**Results for tin vacancies in crystals that contain tin: maximum shift of a host atom and outward shift of the neighbours**

UPET was used with PET-OMat-S to calculate the maximum shift of a host atom and outward shift of the neighbours of 9 tin vacancies in crystals that contain tin. The table gives the results.

\begin{tabular}{lrrrr}
\hline
crystal & crystal structure & defect & max. shift of a host atom (Å) & mean outward shift of neighbours (Å) \\
\hline
SiGeSn2 & P3m1 & Sn vacancy (next to 1 Ge and 3 Si), cell of 31 atoms & 2.518 & -0.753 \\
Si7Sn & P-43m & Sn vacancy, cell of 31 atoms & 0.421 & -0.421 \\
Au5Sn & R32 & Sn vacancy, cell of 23 atoms & 0.096 & -0.086 \\
SnTe & rock salt & Sn vacancy, cell of 31 atoms & 0.051 & 0.029 \\
Sn3PbO8 & Cmmm & Sn vacancy (site 2 of 2), cell of 23 atoms & 0.074 & 0.048 \\
SnO2 & P4\_2/mnm & Sn vacancy, +2\% biaxial strain in the (001) plane, cell of 23 atoms & 0.101 & 0.086 \\
BaSnO3 & cubic perovskite & Sn vacancy, cell of 39 atoms & 0.143 & 0.113 \\
GeSn2Se6 & – & Sn vacancy, sheet, cell of 26 atoms & 1.043 & 0.257 \\
Si2SnC & R3m & Sn vacancy, cell of 27 atoms & 0.359 & 0.341 \\
\hline
\end{tabular}

No clear trend links the maximum shift of a host atom to the outward shift of the neighbours in these crystals.